**Results for point defects in crystals that contain nickel: outward shift of the neighbours and defect formation energy**

I computed the outward shift of the neighbours and defect formation energy for 10 point defects in crystals that contain nickel with PET-OMat-S, using UPET, and collect the results in the following table.

```
crystal     crystal structure                                                                 defect  mean outward shift of neighbours (Å)  defect formation energy (eV)
VNi2                     Immm                                            V vacancy, cell of 26 atoms                                 -0.04                         1.771
NiPdGe                 P4/nmm                                    Pd-on-Ge antisite, cell of 24 atoms                                  0.09                         2.120
Ni4CuAuSn2               R-3m       Ni vacancy (next to 1 Au, 3 Cu, 6 Ni and 4 Sn), cell of 31 atoms                                 -0.02                         0.060
Sc2InNi2               P4/mbm                                    Sc-on-In antisite, cell of 30 atoms                                  0.02                         0.403
Ta2CoNiSi2                R3m                                    Co-on-Ni antisite, cell of 24 atoms                                 -0.01                        -0.864
MnCoNi6                P4/mmm                                    Mn-on-Co antisite, cell of 32 atoms                                  0.03                        -0.573
YNi2B2C                I4/mmm                                     B-on-Ni antisite, cell of 30 atoms                                 -0.14                         1.563
AlNiCu                   P3m1                                           Cu vacancy, cell of 26 atoms                                 -0.01                         1.198
TiNi                   P2_1/m  Ti vacancy, −1.5% biaxial strain in the (010) plane, cell of 23 atoms                                 -0.01                         2.730
Ni2B                   I4/mcm                                           Ni vacancy, cell of 23 atoms                                 -0.03                         1.510
```

Sorting the crystals by defect formation energy does not bring their outward shift of the neighbours into any recognisable order. The defect formation energy is highest for the Ti vacancy in TiNi, with 2.730 eV, and lowest for the Co-on-Ni antisite in Ta2CoNiSi2, with -0.864 eV. All defects here are neutral. Their energies refer to atoms exchanged with the pure elements.